# Crystals that contain tantalum: calculated net spin moments per atom

The net spin moments per atom given below for 9 crystals that contain tantalum were obtained from PBE calculations performed with SIESTA 5.4.2. The atomic positions and cell parameters used were those obtained from a previous PBEsol relaxation. The mean atomic mass requires no calculation, being determined by the composition of each crystal.

```
crystal       structure  mean atomic mass (u)  net moment per atom (μB)
Ta3FeS6          P6_322                  79.1                     0.045
TiTaO4          P-42_1m                  48.8                     0.151
Ta2Co11NiMo2       Amm2                  78.8                     0.160
TiTaO4             Pnc2                  48.8                     0.165
Na2Ta3MnO8          R3m                  55.1                     0.184
TaCoCu             Cmcm                 101.1                     0.216
TaVO4              Pnc2                  49.3                     0.333
TaV3O8             Cmmm                  38.5                     0.333
TaNb5Fe7            R3m                  79.7                     0.657
```

No clear relation between the mean atomic mass and the net spin moment per atom is apparent in this table. The net spin moment per atom ranges from 0.045 μB for Ta3FeS6 to 0.657 μB for TaNb5Fe7.